Results: Young's modulus, longitudinal speed of sound and volume per atom for crystals that contain oxygen

Below are the Young's modulus, longitudinal speed of sound and volume per atom for 14 crystals that contain oxygen. All values are my own calculations, done with MACE-MPA-0 in MACE.

```
crystal       structure  Young's modulus (GPa)  longitudinal speed of sound (km/s)  volume per atom (Å³)
TiSiGe2O8          Cmmm                  343.2                                8.89                  9.46
Zn2SiO4            Pbam                  162.1                                6.77                  9.53
SiGe2SnO8            Pm                  318.4                                8.10                  9.97
Mg6ZnCdO8          C2/m                  209.3                                7.49                 10.21
TaGaO4         I4_1/amd                  218.4                                6.66                 11.33
Al2In2CdHgO8         Pm                  100.8                                5.30                 12.82
In2Si3O9       P6_3/mcm                  119.8                                6.73                 12.82
ScNb2AlO8          C222                  125.2                                7.10                 12.86
ZrSiO            P4/nmm                  284.1                                8.01                 13.35
Ca2LaIrO6           R-3                  123.3                                5.55                 14.37
MgVO3              Cmcm                   90.1                                7.22                 14.60
Sr2ZrPbO6          P4/m                  173.4                                5.84                 14.89
RbLiBi2O6            R3                   94.9                                4.04                 14.94
BaSrCuO3           Pmmn                  119.1                                5.12                 16.20
```

The longitudinal speed of sound ranges from 4.04 km/s for RbLiBi2O6 to 8.89 km/s for TiSiGe2O8. As a rule in this table, a higher Young's modulus goes together with a higher longitudinal speed of sound. One pair that does not fit is Ca2LaIrO6 (Young's modulus 123.3 GPa, longitudinal speed of sound 5.55 km/s) and MgVO3 (Young's modulus 90.1 GPa, longitudinal speed of sound 7.22 km/s). The Young's modulus of Ca2LaIrO6 is higher, and still its longitudinal speed of sound is lower. Taking only the 5 crystals that contain silicon, I get a mean longitudinal speed of sound of 7.70 km/s, against 6.04 km/s for all other entries. Calculations of this kind leave open whether all these crystals can be made. Some of them exist only on paper.